Density of states near the Fermi level and defect formation energy of point defects in crystals that contain ruthenium

The density of states near the Fermi level and defect formation energy of 10 point defects in crystals that contain ruthenium in this table come from PBE calculations in Quantum ESPRESSO 7.5.

| crystal | crystal structure | defect | DOS within 0.4 eV of the Fermi level (states/eV per atom) | defect formation energy (eV) |
|---|---|---|---|---|
| RuMo | WC type | Mo vacancy, cell of 35 atoms | 1.02 | 2.606 |
| IrRu | R-3m | Ru-on-Ir antisite, cell of 32 atoms | 0.98 | 0.099 |
| LaAlRu | Imma | Al-on-Ru antisite, +2.25% biaxial strain in the (001) plane, cell of 24 atoms | 0.69 | 0.540 |
| Ru3WO8 | P2/m | O vacancy (site 2 of 4), cell of 23 atoms | 0.67 | 3.464 |
| RuBiO3 | R3c | Ru-on-Bi antisite, cell of 30 atoms | 0.61 | 1.886 |
| HfIrRu2O8 | Pmmm | O vacancy (next to 1 Hf and 2 Ru), cell of 23 atoms | 0.58 | 3.715 |
| Ir3RuO8 | Cmmm | Ir vacancy (site 2 of 2), cell of 23 atoms | 0.55 | 2.437 |
| NiRuGe4 | R-3m | Ni vacancy, cell of 23 atoms | 0.53 | 1.368 |
| LaRu3C2 | P6/mmm | Ru-on-La antisite, cell of 36 atoms | 0.48 | 2.559 |
| Ni3RuSi8 | Cmmm | Ni interstitial, cell of 25 atoms | 0.28 | 0.117 |

The Mo vacancy in RuMo has the highest density of states near the Fermi level in the table, 1.02 states/eV per atom, and the Ni interstitial in Ni3RuSi8 the lowest, 0.28 states/eV per atom. Between the density of states near the Fermi level and the defect formation energy of these crystals no clear connection appears. All defects are neutral, and their energies are for atoms exchanged with the pure elements.